Crystals that contain chlorine: band gaps

Below you'll find band gaps for 6 crystals that contain chlorine. These are calculated values (PW91, run in FLEUR). The atomic positions and cells were relaxed with PBE first, and the calculations here were run on those structures. The mean atomic mass is taken from the formula, not from any of the calculations.

```
crystal          structure  band gap (eV)  mean atomic mass (u)
CsHgCl3   cubic perovskite          0.000                    88
CsCdCl3   cubic perovskite          1.677                    70
CsNaCl2               R-3m          4.626                    57
LiCl             rock salt          6.275                    21
RbNiCl3           P6_3/mmc          1.163                    50
Tl2PdCl4            P4/mmm          1.072                    94
```

As a rule, a higher mean atomic mass goes along with a smaller band gap in this table, though it doesn't hold for every pair. CsCdCl3 doesn't fit that tendency. Its mean atomic mass is higher than that of RbNiCl3 (70 u against 50 u), yet its band gap is larger (1.677 eV against 1.163 eV). The band gap ranges from 0.000 eV for CsHgCl3 up to 6.275 eV for LiCl.